The table lists the effective electron mass and effective hole mass of 6 crystals that contain arsenic, calculated with mBJ in VASP 6.6.1. Structure relaxation had been done beforehand with HSE06.

| crystal | structure | electron mass (mₑ) | hole mass (mₑ) |
|---|---|---|---|
| Na3AsSe4 | I-43m | 0.6 | 0.98 |
| Cd2Si2AsP3 | C2 | 0.4 | 0.35 |
| BeCdSi2As4 | I-4 | 0.3 | 0.27 |
| B2SbAs | P-4m2 | 0.4 | 0.26 |
| BAs | zinc blende | 0.3 | 0.26 |
| Cd2Sn2AsP3 | C2 | 0.1 | 0.21 |

At 0.6 mₑ, the effective electron mass of Na3AsSe4 is the largest in the table. At 0.1 mₑ, that of Cd2Sn2AsP3 is the smallest. Most crystals with a larger effective hole mass also have a larger effective electron mass, with some exceptions.

Compare BeCdSi2As4 and B2SbAs. With 0.27 mₑ, the effective hole mass of BeCdSi2As4 is larger than the 0.26 mₑ of B2SbAs, yet its effective electron mass, 0.3 mₑ, is smaller than 0.4 mₑ. Splitting the table by whether the crystals contain cadmium gives a mean effective electron mass of 0.3 mₑ for those 3 and 0.4 mₑ for the others. Not every crystal here is known to exist outside calculations, and this kind of calculation does not show which ones can be made.